### Calculated band gaps of crystals that contain sulfur

For 6 crystals that contain sulfur, the table gives the band gaps as calculated with RPBE+D3 in GPAW. Structural relaxation had been carried out separately, with PBEsol. The mean atomic mass comes from the formula, not from the calculations.

| crystal | structure | band gap (eV) | mean atomic mass (u) |
|---|---|---|---|
| CdSiCS | P3m1 | 0.71 | 46 |
| CdZnS2 | R3m | 1.55 | 60 |
| Ba3SO2 | I4/mmm | 1.93 | 79 |
| Ce2TeS | P4/mmm | 0.00 | 110 |
| BeHg2Te2S | Imm2 | 0.00 | 116 |
| ZnHg2Te2S | Imm2 | 0.00 | 126 |

A larger band gap mostly goes with a lower mean atomic mass. An exception is Ba3SO2: its band gap is larger than that of CdSiCS (1.93 eV against 0.71 eV), yet its mean atomic mass is higher (79 u against 46 u). For the 3 crystals that contain tellurium, the band gap averages 0.00 eV. The remaining crystals average 1.40 eV.